## Calculated effective hole mass, minimum direct gap and volume per atom, crystals of space group P3m1

Here we collect effective hole mass, minimum direct gap and volume per atom of 10 crystals of space group P3m1, each value calculated with r2SCAN using VASP.

| crystal | hole mass (mₑ) | minimum direct gap (eV) | volume per atom (Å³) |
|---|---|---|---|
| ZrSi2C3 | 0.196 | 0.34 | 12.29 |
| MgGeSnS3 | 0.221 | 0.62 | 20.76 |
| Al5In3As8 | 0.252 | 1.10 | 24.88 |
| Al2Ga4As3P3 | 0.259 | 1.24 | 21.54 |
| CaGaSnH | 0.100 | 1.26 | 20.31 |
| B3P2N | 0.301 | 1.28 | 9.79 |
| MgCd2S3 | 0.474 | 2.05 | 24.48 |
| ScAlB2N4 | 0.812 | 2.28 | 9.08 |
| Mg4TeSe3 | 0.543 | 2.30 | 27.94 |
| ScBN2 | 1.192 | 2.50 | 10.24 |

- ScBN2 has the largest minimum direct gap in the table, at 2.50 eV, and ZrSi2C3 the smallest, at 0.34 eV.
- We see a general tendency for a larger minimum direct gap to go with a larger effective hole mass.
- CaGaSnH and MgGeSnS3 do not fit the tendency. With the larger minimum direct gap (1.26 eV against 0.62 eV), CaGaSnH still has the smaller effective hole mass (0.100 mₑ against 0.221 mₑ).
- The 3 crystals that contain boron have a mean minimum direct gap of 2.02 eV. The others average 1.27 eV.